Crystals of space group I-4m2 that contain phosphorus: lattice parameter a, band gap and density

For 7 crystals of space group I-4m2 that contain phosphorus, the lattice parameter a, band gap and density given here were computed at the revTPSS level using VASP. The mean atomic mass requires no calculation beyond the chemical formula of each crystal.

| crystal | a (Å) | band gap (eV) | density (g/cm³) | mean atomic mass (u) |
|---|---|---|---|---|
| GaIn2Bi2P | 4.47 | 0.000 | 6.504 | 125 |
| GaIn2Sb2P | 4.38 | 0.000 | 5.337 | 96 |
| GaIn2As2P | 4.17 | 0.180 | 5.163 | 80 |
| AlIn4P5 | 4.12 | 1.069 | 4.305 | 64 |
| AlIn2P3 | 4.07 | 1.402 | 4.042 | 58 |
| AlIn2PN2 | 3.66 | 0.000 | 5.348 | 53 |
| AlB2PN2 | 2.98 | 1.001 | 3.170 | 18 |

The 3 crystals that contain gallium have a mean band gap of 0.060 eV, compared with 0.868 eV for the others. There is a general tendency for the density to decrease as the band gap increases, with some departures from it. A case that does not fit is the comparison of AlIn4P5 (band gap 1.069 eV, density 4.305 g/cm³) with AlB2PN2 (band gap 1.001 eV, density 3.170 g/cm³), where the larger band gap is accompanied by a higher density.